## Crystals of space group Pm-3n: density and volume per atom

The table gives density and volume per atom for 15 crystals of space group Pm-3n, calculated with revPBE in VASP 6.6.1.

```
crystal  density (g/cm³)  volume per atom (Å³)
Pb                 10.17                 33.82
Re                 20.25                 15.27
Te                  7.12                 29.74
Bi                 10.46                 33.18
Zn                  6.84                 15.88
Se                  6.16                 21.28
B                   2.89                  6.22
Cr                  7.27                 11.87
In                  6.53                 29.22
Si                  3.13                 14.91
Rh                 11.56                 14.78
Co                  9.08                 10.78
Ca                  1.50                 44.35
Na                  0.96                 39.67
Cu                  8.33                 12.67
```

No clear link between density and volume per atom appears here. Mean atomic mass in u, divided by volume per atom in Å³ and multiplied by 1.6605, gives the density in g/cm³. At the ends of the volume per atom range stand B, with 6.22 Å³, and Ca, with 44.35 Å³.